Mean nearest-neighbour distance and surface energy of 17 films with (10-10) faces, from MACE-MPA-0 calculations in MACE 0.3.16.

```
crystal	crystal structure	film	mean nearest-neighbour distance (Å)	surface energy (J/m²)
ReB2(10-10)	P6_3/mmc	5.0 Å	1.90	2.502
ZnO(10-10)	wurtzite	8.5 Å	1.94	0.882
TaN(10-10)	P-62m	15.0 Å	2.02	2.671
ScAuO2(10-10)	P6_3/mmc	13.9 Å	2.07	0.782
HfNb2CN2(10-10)	P-3m1	5.5 Å	2.07	2.255
LaScO3(10-10)	P6_3/mmc	12.9 Å	2.13	0.675
NbC(10-10)	NiAs type	5.4 Å	2.17	2.344
CoNi2Si6(10-10)	P-3m1	9.9 Å	2.30	1.427
VP(10-10)	NiAs type	10.7 Å	2.35	1.654
CoNiTe4(10-10)	P-3m1	10.0 Å	2.52	0.445
CuPt(10-10)	R-3m	3.9 Å	2.59	1.692
Cd3Se2S(10-10)	P-3m1	13.6 Å	2.61	0.337
IrRu(10-10)	P-3m1	9.4 Å	2.64	2.778
Ru(10-10)	hcp	14.0 Å	2.65	2.875
ZrOs2(10-10)	P6_3/mmc	9.0 Å	2.65	2.413
Sn3Te2Se(10-10)	P-3m1	15.1 Å	2.96	0.220
ScHf3(10-10)	P6_3/mmc	11.1 Å	3.05	1.499
```

ScHf3(10-10) tops the table in mean nearest-neighbour distance with 3.05 Å, and ReB2(10-10) comes last with 1.90 Å. Surface energy shows no clear dependence on mean nearest-neighbour distance among these crystals.